**Computed volume per atom and density for crystals that contain cobalt**

I calculated the volume per atom and density of 13 crystals that contain cobalt with PBE in the unnamed code, and the table below lists the results. The mean atomic mass is fixed by the formula, so it is not part of the calculated results.

| crystal | volume per atom (Å³) | mean atomic mass (u) | density (g/cm³) |
|---|---|---|---|
| InCo2 (I4/mmm) | 17.37 | 78 | 7.4 |
| CoCl (CsCl type) | 14.46 | 47 | 5.4 |
| Al6FeCo5 (P4/mmm) | 11.62 | 43 | 6.1 |
| CoRu (P6/mmm) | 13.72 | 80 | 9.7 |
| CoAu (R-3m) | 14.78 | 128 | 14.4 |
| CoSn (CsCl type) | 15.62 | 89 | 9.4 |
| Co2S (antifluorite) | 11.31 | 50 | 7.3 |
| Co2F (antifluorite) | 12.49 | 46 | 6.1 |
| TiCo (CsCl type) | 13.31 | 53 | 6.7 |
| FeCo4 (I4/m) | 11.10 | 58 | 8.7 |
| CdCo3B (Pm-3m) | 11.75 | 60 | 8.5 |
| Co2Si (P-62m) | 11.28 | 49 | 7.2 |
| Co2Si3 (P-3m1) | 11.94 | 40 | 5.6 |

- As a rough rule, a higher mean atomic mass comes with a higher density in these crystals.
- InCo2 and FeCo4 do not fit the trend: mean atomic mass 78 u against 58 u, yet density 7.4 g/cm³ against 8.7 g/cm³, so the density of InCo2 is lower.
- For InCo2 the volume per atom is 17.37 Å³, against 11.10 Å³ for FeCo4. This is why InCo2 is less dense, even with its heavier atoms.
- There is one more case of this kind. Although the mean atomic mass of CoCl (47 u) is higher than that of Al6FeCo5 (43 u), the density of CoCl is lower, 5.4 g/cm³ compared with 6.1 g/cm³ for Al6FeCo5.
- The lower density of CoCl comes from the space its atoms take. The volume per atom is 14.46 Å³ for CoCl and 11.62 Å³ for Al6FeCo5, which more than offsets the heavier atoms of CoCl.
- I get the lowest density for CoCl (5.4 g/cm³) and the highest density for CoAu (14.4 g/cm³).

Keep in mind that PBE volumes are usually somewhat larger than measured, so the densities are somewhat too low.